### Volume per atom and density computed for crystals that contain platinum

Here are 9 crystals that contain platinum with their volume per atom and density. The values were calculated with EAM, using LAMMPS 22 Jul 2025. The mean atomic mass is not a result of the calculations. It follows directly from the formula.

| crystal | structure | volume per atom (Å³) | density (g/cm³) | mean atomic mass (u) |
|---|---|---|---|---|
| Fe2CoNi8Pt | Amm2 | 11.133 | 10.4 | 69.60 |
| Fe5Co4Ni3Pt2 | P4mm | 11.489 | 11.2 | 77.23 |
| Fe5Pd4Pt | P4/mmm | 13.242 | 11.3 | 90.00 |
| Fe3Ag4Pd3Pt2 | P2/m | 14.558 | 12.4 | 109.04 |
| Cu3Pt | C2/m | 11.840 | 13.5 | 96.43 |
| Ni3Pt2 | C2/m | 12.124 | 15.5 | 113.25 |
| Pd5Pt3 | I4/mmm | 14.673 | 15.8 | 139.67 |
| NiPt2 | CdI2 type | 13.563 | 18.3 | 149.62 |
| CoPt4 | I4/m | 14.162 | 19.7 | 167.85 |

As a rough guide, the crystals whose volume per atom is larger are mostly also the ones whose mean atomic mass is higher. An example that does not fit is Fe3Ag4Pd3Pt2, whose volume per atom of 14.558 Å³ is larger than the 13.563 Å³ of NiPt2, while its mean atomic mass, at 109.04 u, is lower than the 149.62 u of NiPt2. Pd5Pt3 has the largest volume per atom in the table, at 14.673 Å³. The smallest volume per atom belongs to Fe2CoNi8Pt, at 11.133 Å³.